We calculated elastic constant C12, density and band gap for 17 crystals of space group I-4 with LDA, using CP2K 2026.2, and put the results in the table below. The calculations say nothing about whether each of these crystals can be made, and some of them exist only on paper.

```
crystal     C12 (GPa)  density (g/cm³)  band gap (eV)
In4Sb2AsP       42.83              5.6            0.0
ZnCuAgGeS4      71.92              4.8            0.4
Ga4Sb2AsP       47.21              5.4            0.5
Si4Ge5Sn        41.00              4.5            0.5
AlGaAg2Se4      59.86              5.5            0.6
AlGa4As5        43.28              5.1            0.8
Zn2SiGeP4       65.01              3.9            1.1
YInAg2S4        60.40              4.7            1.2
AlGaAg2S4       72.39              4.5            1.3
ZnAlGaSe4       33.33              4.9            1.8
BPS4            −0.95              2.6            2.0
Zn2GaPN4       151.65              5.8            2.7
BSbO4            1.41              4.3            2.8
GaNO4           27.85              3.9            4.2
BAsO4           −9.47              3.8            4.9
AlNO4           18.94              2.8            6.0
BPO4           −35.06              2.9            7.7
```

Of all the crystals listed, Zn2GaPN4 comes out with the highest elastic constant C12, 151.65 GPa, while BPO4 has the lowest, −35.06 GPa. In most cases, a crystal with a higher density also has a higher elastic constant C12. One exception is In4Sb2AsP against AlGaAg2S4: In4Sb2AsP has the higher density (5.6 g/cm³ versus 4.5 g/cm³), but its elastic constant C12 is lower, 42.83 GPa versus 72.39 GPa. If you split off the 4 crystals that contain boron, their average elastic constant C12 is −11.02 GPa, compared with 56.59 GPa for the others. Look at BPO4 −35.06 GPa, BAsO4 −9.47 GPa, BSbO4 1.41 GPa. Only one element changes, going down the group, and elastic constant C12 goes up steadily.